# Crystals that contain cadmium: volume per atom and density

Below are volume per atom and density of 7 crystals that contain cadmium. None of the values is measured. They were computed in UPET with PET-OMat-S. Mean atomic mass comes from the chemical formula, not from the calculations.

```
crystal     structure  mean atomic mass (u)  volume per atom (Å³)  density (g/cm³)
CdPbSe2           R3m                119.39                  34.6            5.723
CdHgS2         Pmn2_1                 94.28                  26.6            5.888
CdAu2Pt2Ge      P-6m2                161.52                  17.5           15.354
Cd2TeO           P3m1                 92.10                  25.5            6.003
Mg3CdSn2O8       Imm2                 39.34                  12.6            5.172
Cr6CdGe          Pm-3                 62.13                  12.9            7.980
CaCdF4         P4/mmm                 38.08                  13.9            4.546
```

The volume per atom and the mean atomic mass tend to rise together. Crystals with a larger volume per atom mostly have a higher mean atomic mass. The trend fails for CdHgS2 and CdAu2Pt2Ge. By volume per atom, CdHgS2 is ahead: 26.6 Å³ against 17.5 Å³. By mean atomic mass, the result is lower for CdHgS2: 94.28 u against 161.52 u. For volume per atom, CdPbSe2 leads with 34.6 Å³. Mg3CdSn2O8 comes last with 12.6 Å³.